## Maximum shift of a host atom and outward shift of the neighbours of point defects in crystals that contain aluminium

Below are the maximum shift of a host atom and outward shift of the neighbours of 7 point defects in crystals that contain aluminium. They were calculated with LAMMPS, using MEAM.

```
crystal  crystal structure                                                                                        defect  max. shift of a host atom (Å)  mean outward shift of neighbours (Å)
AlFe3                Fm-3m                                                   Fe vacancy (next to 8 Fe), cell of 31 atoms                           0.09                                 −0.09
Al3Pt2               P-3m1  Pt-on-Al antisite (11-fold site), −0.8% biaxial strain in the (0001) plane, cell of 45 atoms                           0.62                                 −0.06
TiAl3                 C2/m                                   Ti-on-Al antisite (next to 7 Al and 5 Ti), cell of 24 atoms                           0.04                                  0.01
Al2Pt         antifluorite                                                                  Al vacancy, cell of 47 atoms                           0.21                                 −0.21
MgAl2                P-3m1                                                                  Mg vacancy, cell of 23 atoms                           0.07                                  0.00
Al3Fe5               Im-3m                                                           Fe-on-Al antisite, cell of 32 atoms                           0.07                                  0.03
AlN               wurtzite                         N vacancy, −1.5% biaxial strain in the (0001) plane, cell of 35 atoms                           0.02                                  0.00
```

Crystals with a larger maximum shift of a host atom mostly had a smaller outward shift of the neighbours. The Fe-on-Al antisite in Al3Fe5 and the N vacancy in AlN did not follow this tendency. The Fe-on-Al antisite in Al3Fe5 had the larger maximum shift of a host atom of the two (0.07 Å against 0.02 Å), but its outward shift of the neighbours of 0.03 Å was larger than the 0.00 Å of the N vacancy in AlN.